This section treats 9 tin-doped crystals that contain arsenic. The table gives their distance to the site's neighbours and change in volume per atom, each computed with PBEsol in the unnamed code.

| crystal | crystal structure | defect | mean distance to neighbours (Å) | change in volume (%) |
|---|---|---|---|---|
| In7Sb2As5 | C2/m | Sn-doped, cell of 28 atoms | 3.000 | 0.03 |
| AlInSbAs | P3m1 | Sn-doped, cell of 36 atoms | 2.734 | 0.55 |
| In2SbAs | P-4m2 | Sn-doped, cell of 32 atoms | 2.755 | 0.73 |
| Al3In3Sb5As | Pmm2 | Sn-doped, cell of 24 atoms | 2.773 | 1.00 |
| AlGa4InAs6 | Cm | Sn-doped, cell of 36 atoms | 2.605 | 1.44 |
| Al3Ga2InAs3P3 | Cm | Sn-doped, cell of 36 atoms | 2.614 | 2.03 |
| Al2Ga4As5N | Pm | Sn-doped, cell of 24 atoms | 2.566 | 2.41 |
| Ga3In2As5 | I-4m2 | Sn-doped, cell of 30 atoms | 2.657 | 2.51 |
| AlGa2SbAs2 | P3m1 | Sn-doped, cell of 24 atoms | 2.716 | 2.81 |

Sn-doped In7Sb2As5 shows the largest distance to the site's neighbours in the table (3.000 Å), while Sn-doped Al2Ga4As5N shows the smallest (2.566 Å). Crystals with a larger change in volume per atom mostly have a smaller distance to the site's neighbours. Sn-doped AlGa2SbAs2 and Sn-doped AlGa4InAs6 depart from the trend. With a change in volume per atom of 2.81 %, Sn-doped AlGa2SbAs2 exceeds Sn-doped AlGa4InAs6 (1.44 %), yet the distance to the site's neighbours of Sn-doped AlGa2SbAs2, 2.716 Å, is larger than that of Sn-doped AlGa4InAs6, 2.605 Å. The 5 crystals that contain antimony have a mean distance to the site's neighbours of 2.796 Å, the others one of 2.611 Å.